### Calculated values of bulk modulus and effective electron mass for crystals that contain selenium

Using GPAW 26.7.0, we computed the bulk modulus and effective electron mass of 10 crystals that contain selenium at the PBEsol level. The results are listed in the table.

| crystal | structure | bulk modulus (GPa) | electron mass (mₑ) |
|---|---|---|---|
| Ga2GeSe | I-42d | 58.78 | 0.02 |
| Rb2Se | antifluorite | 15.49 | 0.31 |
| BeSe | zinc blende | 79.53 | 0.34 |
| GaInSeS | Pmn2_1 | 36.29 | 0.21 |
| Na7LiSe4 | P-43m | 26.56 | 0.23 |
| OsTeSe | Pmn2_1 | 147.14 | 0.38 |
| GaCu2BSe4 | I-4 | 84.16 | 0.10 |
| Mg3Te2Se | P3m1 | 39.32 | 0.19 |
| GeSe2 | I-42d | 18.56 | 0.53 |
| Zn4TeSe3 | P-43m | 61.57 | 0.09 |

The effective electron mass ranges from 0.02 mₑ for Ga2GeSe to 0.53 mₑ for GeSe2. The effective electron mass does not follow the bulk modulus in any clear way across the table. The 3 crystals that contain gallium have a mean effective electron mass of 0.11 mₑ, compared with 0.30 mₑ for the remaining crystals.